So far I have finished 16 point defects in crystals that contain selenium. The table shows their outward shift of the neighbours and maximum shift of a host atom, all calculated with rev-vdW-DF2 in VASP.

\begin{tabular}{lrrrr}
\hline
crystal & crystal structure & defect & mean outward shift of neighbours (Å) & max. shift of a host atom (Å) \\
\hline
WSeS & P3m1 & W-on-Se antisite (site 2 of 4), cell of 36 atoms & -0.16 & 0.2 \\
SnSeS & P3m1 & S-on-Sn antisite (site 3 of 4), cell of 36 atoms & -0.11 & 0.1 \\
GeBiSbSe4 & R3m & Se vacancy (next to 3 Bi and 3 Ge), cell of 27 atoms & -0.08 & 0.2 \\
GeSb2Se4 & – & Se vacancy (site 4 of 4), sheet, cell of 27 atoms & -0.07 & 0.1 \\
W4TeSe7 & P3m1 & W vacancy (site 1 of 4), cell of 35 atoms & -0.07 & 0.2 \\
TaWSe4 & P-3m1 & Ta vacancy, cell of 35 atoms & -0.06 & 0.1 \\
W4Te7Se & Pm & Se-on-Te antisite (site 4 of 7), cell of 24 atoms & -0.04 & 0.1 \\
TaMoSeS3 & P3m1 & Mo-on-Ta antisite, cell of 24 atoms & -0.03 & 0.0 \\
PtTeSe & P3m1 & Pt-on-Se antisite, cell of 27 atoms & -0.03 & 0.3 \\
Mo4Te2SeS5 & P3m1 & Mo vacancy (site 4 of 4), cell of 35 atoms & 0.03 & 0.2 \\
GeSb2Te2Se2 & R3m & Se-on-Sb antisite (next to 3 Sb and 3 Se), cell of 28 atoms & 0.03 & 0.2 \\
HfTaSe4 & P-3m1 & Hf-on-Ta antisite, cell of 24 atoms & 0.04 & 0.0 \\
WMoTe2Se2 & P3m1 & Se vacancy (site 3 of 4), cell of 35 atoms & 0.07 & 0.1 \\
WMoSe3S & P3m1 & Se-on-W antisite, cell of 24 atoms & 0.09 & 0.2 \\
WMoSe4 & Pmmn & Se-on-Mo antisite, cell of 24 atoms & 0.10 & 0.2 \\
GaIn3Se2S2 & R3m & In-on-Ga antisite, +2.4\% biaxial strain in the (0001) plane, cell of 32 atoms & 0.14 & 0.2 \\
\hline
\end{tabular}

As far as these results go, there is no clear link between maximum shift of a host atom and outward shift of the neighbours. Of the crystals in the table, the In-on-Ga antisite in GaIn3Se2S2 has the largest outward shift of the neighbours (0.14 Å) and the W-on-Se antisite in WSeS the smallest outward shift of the neighbours (-0.16 Å).